**The mean nearest-neighbour distance, formation energy and density of crystals that contain niobium**

I ran PBE calculations in Quantum ESPRESSO for 14 crystals that contain niobium, and the table below gives the mean nearest-neighbour distance, formation energy and density that came out of them.

\begin{tabular}{lrrrr}
\hline
crystal & structure & mean nearest-neighbour distance (Å) & formation energy (eV/atom) & density (g/cm³) \\
\hline
NbW3 & P2/m & 2.77 & -0.0605 & 16.2 \\
Nb6AuIr & Pm-3 & 2.64 & -0.2777 & 11.2 \\
TiNbCo2 & P4/mmm & 2.55 & -0.2444 & 8.0 \\
TaNb4P5 & P-6m2 & 2.54 & -1.0151 & 7.3 \\
Zr4Ti2NbMoSi8 & Cm & 2.54 & -0.7254 & 5.6 \\
NbCrP & Pnma & 2.42 & -0.7488 & 7.1 \\
Hf3Nb2C5 & I4/mmm & 2.27 & -0.8410 & 10.8 \\
Zr2NbN3 & Cmcm & 2.24 & -1.5001 & 7.5 \\
Ta5NbC6 & P-3m1 & 2.23 & -0.6539 & 13.2 \\
Ba2NbSnO6 & P4/mmm & 2.23 & -2.4943 & 6.5 \\
Hf3NbN4 & C2/m & 2.23 & -1.5716 & 12.3 \\
NbN & I4\_1md & 2.22 & -1.1382 & 8.1 \\
TaNb2N3 & P-62m & 2.21 & -1.1218 & 10.6 \\
Nb2VCN2 & P-3m1 & 2.15 & -0.8477 & 7.4 \\
\hline
\end{tabular}

The formation energy and the mean nearest-neighbour distance broadly go together here, so that a higher formation energy usually comes with a larger mean nearest-neighbour distance. An example that does not follow the pattern is Ta5NbC6, whose formation energy of −0.6539 eV/atom exceeds the −1.0151 eV/atom of TaNb4P5, while the mean nearest-neighbour distance of Ta5NbC6 (2.23 Å) is smaller than that of TaNb4P5 (2.54 Å).